This table gathers 13 crystals of space group R-3 and gives the volume per atom, elastic constant C12, elastic constant C33 and elastic constant C44 of each, as SevenNet-l3i5 predicts them in SevenNet 0.13.0.

```
crystal,volume per atom (Å³),C12 (GPa),C33 (GPa),C44 (GPa)
Li2NbBiS6,21.393,10.1,38.52,18
CdPtCl6,23.462,19.5,48.53,12
Zr3Hf3AlPb,21.519,80.2,119.06,39
La2SnPbO6,16.604,91.5,120.69,33
Ca2LaRuO6,14.408,100.1,166.56,46
Mg6WTeO12,11.427,89.6,183.60,68
Mg6TeSO12,10.731,106.1,216.47,66
Lu3AlO6,12.478,104.8,221.12,71
TaAg2SbO6,12.320,120.8,255.42,80
La2ScAlO6,12.340,133.8,277.59,64
ScAl3O6,10.069,127.2,303.01,74
La2MgSiO6,11.375,192.1,309.44,49
FeCo12Ir,11.207,83.9,331.76,68
```

The table shows an opposing tendency: a higher elastic constant C33 usually goes with a smaller volume per atom. The trend does not hold for La2ScAlO6 and Mg6TeSO12. The elastic constant C33 of La2ScAlO6 (277.59 GPa) exceeds that of Mg6TeSO12 (216.47 GPa), while the volume per atom of La2ScAlO6 (12.340 Å³) is larger than the 10.731 Å³ of Mg6TeSO12. No crystal here has a volume per atom above that of CdPtCl6, 23.462 Å³, and none falls below that of ScAl3O6, 10.069 Å³. On average, the volume per atom comes to 12.417 Å³ for the 9 crystals that contain oxygen and to 19.395 Å³ for the rest.